For 10 crystals of three elements we calculated the density of states near the Fermi level, formation energy and mean nearest-neighbour distance with PW91, using VASP, and collected the results in the table below.

\begin{tabular}{lrrrr}
\hline
crystal & structure & DOS within 0.2 eV of the Fermi level (states/eV per atom) & formation energy (eV/atom) & mean nearest-neighbour distance (Å) \\
\hline
TaRu3W4 & P4/mmm & 0.92 & 0.07 & 2.728 \\
WMoGe & R3m & 0.56 & 0.29 & 2.680 \\
WMoSi & R3m & 1.07 & 0.20 & 2.678 \\
AlCu2Pt & Heusler & 0.33 & -0.35 & 2.602 \\
GaAuSe2 & P3m1 & 0.28 & -0.24 & 2.514 \\
AlPd2Si2 & P-3m1 & 0.42 & -0.34 & 2.483 \\
Al6CoNi2 & I4/mmm & 0.55 & -0.44 & 2.448 \\
Mg2AsH & P4/mmm & 0.08 & -0.41 & 2.292 \\
WMoC & R3m & 0.51 & -0.07 & 2.127 \\
TiWC & I-4m2 & 0.57 & -0.41 & 2.059 \\
\hline
\end{tabular}

Of the crystals listed, TaRu3W4 has the largest mean nearest-neighbour distance (2.728 Å) and TiWC the smallest (2.059 Å). Across the table, a higher formation energy tends to go with a larger mean nearest-neighbour distance. WMoC and AlCu2Pt go against this tendency. WMoC has the higher formation energy of the two (-0.07 eV/atom against -0.35 eV/atom), yet its mean nearest-neighbour distance (2.127 Å) is smaller than that of AlCu2Pt (2.602 Å). Moving one element down a group of the periodic table while keeping the rest fixed gives WMoC 2.127 Å, WMoSi 2.678 Å, WMoGe 2.680 Å. The mean nearest-neighbour distance grows at every step.